# Results for crystals of the CsCl type: lattice parameter a, density and Fermi velocity

The following table holds the lattice parameter a, density and Fermi velocity of 11 crystals of the CsCl type. Each value was obtained from an AM05 calculation in SIESTA 5.4.2.

```
crystal   a (Å)  density (g/cm³)  mean Fermi velocity (×10⁵ m/s)
NiPt     2.9383           16.612                             3.2
HfAu     3.3525           16.547                             4.0
FePt     3.0141           15.218                             3.0
ZnAu     3.1287           14.224                            14.8
CdAu     3.3201           14.038                            16.4
FeNi     2.8056            8.612                             2.5
CuSn     3.3103            8.343                            12.8
YCu      3.4056            6.409                             5.9
CaCd     3.7539            4.787                             7.3
NaZn     3.5267            3.345                            10.0
LiMg     3.4217            1.295                             9.0
```

Crystals with a larger lattice parameter a tend to have a lower density. HfAu and FeNi form an exception. The lattice parameter a of HfAu (3.3525 Å) is larger than that of FeNi (2.8056 Å). Even so, the density of HfAu (16.547 g/cm³) is higher than that of FeNi (8.612 g/cm³). Among these crystals, NiPt reaches the highest density. The crystal with the lowest density is LiMg.